### Computed lattice parameter c, volume per atom and lattice parameter b for crystals of space group Pbca that contain oxygen

This entry gives the calculated lattice parameter c, volume per atom and lattice parameter b for 6 crystals of space group Pbca that contain oxygen, obtained with PBEsol in VASP 6.6.1.

```
crystal,c (Å),volume per atom (Å³),b (Å)
ZnSeO3,7.2510,13.4,11.97
SnO2,5.7613,12.8,9.67
NbO2,5.6762,11.5,9.33
WO2,5.6745,11.0,9.84
GeO2,5.3212,9.8,8.83
SiO2,5.0011,8.1,8.30
```

The lattice parameters c and the volumes per atom put the crystals in identical order. The volume per atom climbs steadily along SiO2 8.1 Å³, GeO2 9.8 Å³, SnO2 12.8 Å³, where a single element descends its group. ZnSeO3 shows the largest volume per atom in the table, at 13.4 Å³, while SiO2 shows the smallest volume per atom, at 8.1 Å³.